**Computed formation energy and minimum direct gap, crystals of space group Pnma**

The table lists the formation energy and minimum direct gap of 10 crystals of space group Pnma, calculated with PBE in VASP. The mean atomic mass is not a calculated result. It follows from the formula.

| crystal | mean atomic mass (u) | formation energy (eV/atom) | minimum direct gap (eV) |
|---|---|---|---|
| CsAlBr4 | 80 | -1.5577 | 4.22 |
| LaInO3 | 60 | -2.5235 | 2.72 |
| SrSnS3 | 61 | -1.0102 | 0.83 |
| SrMgO2 | 36 | -2.6406 | 3.50 |
| WPb2O5 | 85 | -1.6854 | 1.77 |
| ZrSO5 | 29 | -2.2629 | 3.76 |
| SrSnSe3 | 89 | -0.9331 | 0.43 |
| SrZrO3 | 45 | -3.3202 | 3.73 |
| CdSnO3 | 56 | -1.3973 | 0.66 |
| SrSnO3 | 51 | -2.2239 | 1.79 |

CsAlBr4 has the largest minimum direct gap in the table, 4.22 eV. SrSnSe3 has the smallest minimum direct gap, 0.43 eV. Where the minimum direct gap is larger, the formation energy tends to be lower. CsAlBr4 and LaInO3 go against it. Although the minimum direct gap of CsAlBr4 (4.22 eV) is larger than that of LaInO3 (2.72 eV), its formation energy (-1.5577 eV/atom) is higher than the -2.5235 eV/atom of LaInO3. Another exception follows from ZrSO5 and SrMgO2. Although ZrSO5 has a larger minimum direct gap (3.76 eV, against 3.50 eV for SrMgO2), its formation energy is higher: -2.2629 eV/atom against -2.6406 eV/atom. A near-equal minimum direct gap (3.76 eV against 3.73 eV) does not give ZrSO5 and SrZrO3 a similar formation energy. It is -2.2629 eV/atom for ZrSO5 and -3.3202 eV/atom for SrZrO3. Averaged over the 4 crystals that contain tin, the minimum direct gap is 0.93 eV, against 3.28 eV for the others.